# Notes on band gap, mean nearest-neighbour distance and density in crystals that contain sulfur

Below are 10 crystals that contain sulfur with their band gap, mean nearest-neighbour distance and density. All values were calculated in SIESTA at the PBE+U level.

```
crystal	band gap (eV)	mean nearest-neighbour distance (Å)	density (g/cm³)
Na2H2SO (Pm)	2.9	1.5637	1.77
Mg2CrSO8 (Amm2)	2.7	1.6600	2.96
ZrTi3S5O3 (Amm2)	0.0	2.1043	3.38
ZrTi3S6O2 (Amm2)	0.2	2.2020	3.43
MnFeS2O8 (Amm2)	2.6	1.6084	3.49
MnFeS2O8 (C2/m)	2.8	1.6085	3.49
FeSO4 (Cmcm)	2.4	1.6028	3.58
ZrGe2S2O4 (P1)	2.0	1.9109	3.72
Ge2SnS2O4 (P1)	1.3	1.9227	3.95
ZrTi3S2O6 (C2/m)	0.4	2.0678	4.09
```

The largest mean nearest-neighbour distance in the table is that of ZrTi3S6O2 (2.2020 Å), the smallest that of Na2H2SO (1.5637 Å). On the whole, crystals with a larger band gap have a smaller mean nearest-neighbour distance, though not without exception. Mg2CrSO8 goes against this: its band gap is larger than that of FeSO4 (2.7 eV against 2.4 eV), yet its mean nearest-neighbour distance of 1.6600 Å is larger than the 1.6028 Å of FeSO4.